**A table of extinction coefficient at 193 nm and reflectance at 589 nm for crystals of space group P3m1**

We calculated the extinction coefficient at 193 nm and reflectance at 589 nm of 6 crystals of space group P3m1 with PBEsol, using GPAW. The table shows the results. The mean atomic mass in the table is not a calculated result but follows directly from the formula.

| crystal | extinction coefficient at 193 nm | reflectance at 589 nm (%) | mean atomic mass (u) |
|---|---|---|---|
| Mg5HgSe2S4 | 1.70 | 17.76 | 50.7 |
| Ba3AsPS8 | 1.95 | 22.27 | 59.6 |
| SiC | 2.03 | 22.79 | 20.0 |
| Mg2HgAs2 | 2.24 | 48.86 | 79.8 |
| Mg4ZnHgAs4 | 2.38 | 45.46 | 66.3 |
| Mg2ZnAs2 | 2.46 | 44.06 | 52.8 |

As a tendency, the extinction coefficient at 193 nm increases with the reflectance at 589 nm, so crystals with a higher reflectance at 589 nm mostly show a higher extinction coefficient at 193 nm. Compared with Mg2ZnAs2, Mg2HgAs2 has a higher reflectance at 589 nm (48.86 % against 44.06 %) but a lower extinction coefficient at 193 nm (2.24 against 2.46), which runs against the trend. The extinction coefficient at 193 nm ranges from 1.70 for Mg5HgSe2S4 to 2.46 for Mg2ZnAs2.